For 15 films that contain indium, the electron affinity, minimum direct gap, surface energy and ionisation energy were calculated with PBEsol using GPAW 26.7.0, and the results are given below.

```
crystal	crystal structure	film	electron affinity (eV)	minimum direct gap (eV)	surface energy (J/m²)	ionisation energy (eV)
AlInCO(11-20)	P3m1	3.4 Å	4.7	1.028	1.07	5.1
Ca3In2As4(001)	Pnnm	8.7 Å	3.7	0.419	0.84	4.1
AlInP2(11-20)	P3m1	14.0 Å	4.1	1.622	0.70	5.3
AlInAsP(010)	Pm	14.3 Å	4.4	1.231	0.70	5.2
InBAsP(100)	Pmn2_1	7.4 Å	4.2	1.181	0.68	5.2
Al2In3SbP4(010)	Cm	8.2 Å	4.1	1.202	0.66	5.3
GaInSeS(100)	Pmn2_1	5.8 Å	4.8	0.616	0.62	5.4
Ga2In3Sb5(100)	C2	10.1 Å	4.1	0.792	0.61	4.8
In6SbAs5(010)	Cm	13.1 Å	4.3	0.487	0.56	4.7
GaIn3As4(010)	Cm	8.5 Å	4.0	0.933	0.55	4.9
In2SbP(11-20)	R3m	6.5 Å	4.6	0.528	0.52	4.9
Ga2InAs3(11-20)	P3m1	4.1 Å	3.7	1.706	0.50	5.2
In5BiSb4(100)	Imm2	9.3 Å	3.9	0.656	0.42	4.5
GaInSbP(11-20)	P3m1	4.2 Å	3.7	1.484	0.35	5.1
NaInS2(11-20)	R-3m	3.8 Å	3.2	2.609	0.34	5.8
```

The minimum direct gap and the ionisation energy tend to rise together: a larger minimum direct gap usually goes with a higher ionisation energy. The tendency does not hold for GaInSbP(11-20) and GaInSeS(100). Although the minimum direct gap of GaInSbP(11-20) is larger (1.484 eV against 0.616 eV), its ionisation energy is lower (5.1 eV against 5.4 eV). The minimum direct gap of NaInS2(11-20), 2.609 eV, is the largest value in the table, and that of Ca3In2As4(001), 0.419 eV, is the smallest.